## Crystals of space group C2/m: mean nearest-neighbour distance and band gap

This table gives mean nearest-neighbour distance and band gap for 11 crystals of space group C2/m, all values calculated with SCAN in VASP 6.6.1.

```
crystal    mean nearest-neighbour distance (Å)  band gap (eV)
Sr2SO5                                    1.78           3.41
YAl6GaN8                                  1.99           3.31
LiCrO2                                    2.02           2.77
Ba2TaBiO6                                 2.17           2.76
Sn2SO5                                    1.76           2.76
Sr2TaBiO6                                 2.13           2.62
Ca2TaBiO6                                 2.09           2.60
Sc5ZrN6                                   2.25           0.00
Ta2Mo3                                    2.70           0.00
FeCo2Ni                                   2.42           0.00
TaWSiC                                    2.26           0.00
```

Band gap and mean nearest-neighbour distance tend to move in opposite directions, a larger band gap mostly going with a smaller mean nearest-neighbour distance. The tendency does not hold for YAl6GaN8 and Sn2SO5: the band gap of YAl6GaN8 is larger (3.31 eV against 2.76 eV), while its mean nearest-neighbour distance is larger (1.99 Å against 1.76 Å). For the 6 crystals that contain oxygen, the mean band gap is 2.82 eV, against 0.66 eV for the others. The series Ca2TaBiO6 2.60 eV, Sr2TaBiO6 2.62 eV, Ba2TaBiO6 2.76 eV, differing by one element down a group, shows a band gap rising at every step.

Such calculations leave open whether every one of these crystals can be made, and some are known only on paper.